The density of states near the Fermi level, mean nearest-neighbour distance and density of 16 crystals of four elements were obtained from vdW-DF-cx calculations run in VASP 6.6.1, and the results are tabulated here.

| crystal | DOS within 0.2 eV of the Fermi level (states/eV per atom) | mean nearest-neighbour distance (Å) | density (g/cm³) |
|---|---|---|---|
| Li2PbBiP (P4mm) | 0.41 | 2.69 | 6.3 |
| CoNi2W2Si4 (P3m1) | 0.33 | 2.34 | 8.7 |
| FeCo3Ni3Pt (P-4m2) | 1.15 | 2.47 | 11.2 |
| Zr2Hf2CN3 (R-3m) | 0.29 | 2.26 | 10.3 |
| Li2PbBiN (P4mm) | 0.12 | 2.36 | 7.7 |
| CoNiPtRu (Pmmm) | 1.68 | 2.56 | 13.8 |
| NiPtIrRu (Pmmm) | 1.65 | 2.66 | 16.9 |
| NiPdPtRu (Pmmm) | 1.53 | 2.67 | 14.2 |
| MnFeCoNi (Pmmm) | 1.44 | 2.45 | 9.1 |
| NiPtRhRu (Pmmm) | 1.72 | 2.64 | 14.4 |
| FeCoNiPt (Pmmm) | 0.73 | 2.55 | 12.8 |
| Co3Ni3CuPt (P-4m2) | 1.18 | 2.48 | 11.3 |
| Li2PbBiSb (P4mm) | 0.44 | 2.94 | 6.5 |
| Zr2Ti2CN3 (R-3m) | 0.34 | 2.20 | 6.3 |
| MnNiPtRu (Pmmm) | 1.12 | 2.58 | 13.4 |
| MnCo3Ni3Pt (P-4m2) | 1.51 | 2.49 | 11.1 |

Crystals with a higher density mostly had a higher density of states near the Fermi level as well. One counterexample was Zr2Hf2CN3, whose density of 10.3 g/cm³ was higher than that of Li2PbBiSb, at 6.5 g/cm³. Its density of states near the Fermi level, 0.29 states/eV per atom, was nevertheless lower than the 0.44 states/eV per atom found for Li2PbBiSb. Splitting the table into the 9 crystals that contain platinum and the rest gave mean densities of 13.2 g/cm³ and 7.8 g/cm³.